**Computed work function and surface energy of selected films with (11-20) faces**

I calculated the work function and surface energy for 10 films with (11-20) faces with PBEsol, using GPAW 26.7.0, and list the results below.

```
crystal          crystal structure    film  work function (eV)  surface energy (J/m²)
NiRu2(11-20)                 P-3m1   6.6 Å               4.575                    2.9
NaNbSe2(11-20)            P6_3/mmc   8.8 Å               3.698                    1.1
Si5Pb(11-20)                  P3m1   6.0 Å               4.718                    0.9
TaNbC2(11-20)                P-6m2   9.2 Å               4.166                    2.5
Ge3Pb(11-20)                  P3m1   6.3 Å               4.784                    0.6
FeMo2(11-20)             CdI2 type  10.9 Å               4.747                    2.9
ZrHfC2(11-20)                 R-3m   4.9 Å               3.611                    3.8
ZrBeSi(11-20)             P6_3/mmc   3.7 Å               4.274                    2.4
NiCuTeSe(11-20)                R3m   5.5 Å               4.557                    0.7
BaZrPI(11-20)                  R3m   8.1 Å               2.285                    0.6
```

Sorting by surface energy does not bring the work function into any clear order. The work function is largest for Ge3Pb(11-20) and smallest for BaZrPI(11-20).